The table lists the band gaps of 12 crystals of space group C2/m that contain oxygen, calculated with LDA in Quantum ESPRESSO. Before these calculations, the structures were relaxed with PBEsol. Only the mean atomic mass is taken directly from the formula.

```
crystal,band gap (eV),mean atomic mass (u)
ScInSi2O7,3.5,29.8
ZrHf2TiO8,1.8,52.0
In2Si2O7,2.8,36.2
TiMoN2O2,1.5,34.0
CaH2CClO3,3.4,17.2
Ga2O3,2.2,37.5
Al2O3,4.6,20.4
Sr2HfRuO6,0.0,55.1
TiO2,2.7,26.6
GaInO3,1.6,46.5
NbNO,1.7,41.0
KSc2AgO4,2.3,37.6
```

Crystals with a higher mean atomic mass tend to have a smaller band gap. The tendency does not hold for ZrHf2TiO8 and TiMoN2O2: the mean atomic mass of ZrHf2TiO8 is higher (52.0 u against 34.0 u), but its band gap, 1.8 eV, is larger than that of TiMoN2O2, 1.5 eV. The band gap of Al2O3, 4.6 eV, is the largest in the table, and that of Sr2HfRuO6, 0.0 eV, is the smallest.